### Calculated volume per atom and density of crystals of the CdI2 type

For 7 crystals of the CdI2 type, the volume per atom and density were calculated with LDA in VASP and are given in the table. Mean atomic mass comes from the formula alone, not from the calculations.

```json
[
  {"crystal": "PtSe2", "volume per atom (Å³)": 19.29, "density (g/cm³)": 10.1, "mean atomic mass (u)": 117.7},
  {"crystal": "PbI2", "volume per atom (Å³)": 39.21, "density (g/cm³)": 6.5, "mean atomic mass (u)": 153.7},
  {"crystal": "SiTe2", "volume per atom (Å³)": 26.06, "density (g/cm³)": 6.0, "mean atomic mass (u)": 94.4},
  {"crystal": "ZrSe2", "volume per atom (Å³)": 23.42, "density (g/cm³)": 5.9, "mean atomic mass (u)": 83.1},
  {"crystal": "GeBr2", "volume per atom (Å³)": 27.07, "density (g/cm³)": 4.8, "mean atomic mass (u)": 77.5},
  {"crystal": "GeF2", "volume per atom (Å³)": 13.46, "density (g/cm³)": 4.5, "mean atomic mass (u)": 36.9},
  {"crystal": "GeCl2", "volume per atom (Å³)": 23.60, "density (g/cm³)": 3.4, "mean atomic mass (u)": 47.8}
]
```

The highest density in the table belongs to PtSe2 (10.1 g/cm³), the lowest to GeCl2 (3.4 g/cm³). Density and mean atomic mass tend to rise together in this table. The tendency fails for PtSe2 and PbI2. Although PtSe2 has the higher density (10.1 g/cm³ against 6.5 g/cm³), its mean atomic mass is lower (117.7 u against 153.7 u). Density is mean atomic mass over volume per atom. For PbI2 the heavier atoms are outweighed by the larger volume per atom (39.21 Å³ against 19.29 Å³), so PbI2 is less dense than PtSe2.